Results for crystals of three elements: volume per atom and maximum zone-centre phonon frequency without LO shift

The table lists the volume per atom and maximum zone-centre phonon frequency without LO shift of 11 crystals of three elements, calculated with rVV10 in the unnamed plane-wave code. The mean atomic mass is not a result of the calculations but follows directly from the formula.

| crystal | volume per atom (Å³) | mean atomic mass (u) | max. phonon at Γ, no LO shift (cm⁻¹) |
|---|---|---|---|
| As3PTe6 (Pm) | 29.6 | 102.13 | 246.8 |
| HgPbS2 (P3m1) | 31.2 | 117.98 | 254.9 |
| GeSnTe2 (Pmn2_1) | 32.0 | 111.63 | 164.3 |
| In2GeTe4 (R3m) | 31.6 | 116.10 | 174.5 |
| ZnSnS2 (Pm) | 26.0 | 62.05 | 298.3 |
| Ca2Bi2Te5 (P-3m1) | 36.3 | 126.24 | 189.2 |
| NiSbS3 (C2/m) | 20.2 | 55.33 | 273.1 |
| Ga2Ge2Te5 (P-3m1) | 28.6 | 102.52 | 163.5 |
| H3CCl (P2_1/c) | 12.1 | 10.10 | 3108.0 |
| Zr3Te5Se (R3) | 30.6 | 110.07 | 210.3 |
| WTe3O12 (Pmm2) | 12.4 | 47.41 | 948.3 |

The volume per atom ranges from 12.1 Å³ for H3CCl to 36.3 Å³ for Ca2Bi2Te5. On the whole, a higher mean atomic mass goes with a larger volume per atom. Compare HgPbS2 and GeSnTe2: the first has the higher mean atomic mass, 117.98 u against 111.63 u, but its volume per atom is smaller, 31.2 Å³ against 32.0 Å³.